**Table of lattice parameter b, volume per atom and lattice parameter c for crystals of space group Immm**

For 6 crystals of space group Immm, the lattice parameter b, volume per atom and lattice parameter c were calculated with mBEEF using VASP. The results are collected in the following table.

| crystal | b (Å) | volume per atom (Å³) | c (Å) |
|---|---|---|---|
| VMo3 | 4.369 | 14.8 | 8.75 |
| Ni2Mo | 3.626 | 11.9 | 7.60 |
| NbMo3 | 4.474 | 15.9 | 8.96 |
| TiMo3 | 4.404 | 15.4 | 8.90 |
| WMo3 | 4.432 | 15.4 | 8.86 |
| VNi2 | 3.523 | 11.0 | 7.52 |

The lattice parameter b and the volume per atom show a broad tendency to go together. Crystals with a larger lattice parameter b mostly also have a larger volume per atom. The largest volume per atom in the table belongs to NbMo3 (15.9 Å³), whereas the smallest volume per atom is found for VNi2 (11.0 Å³).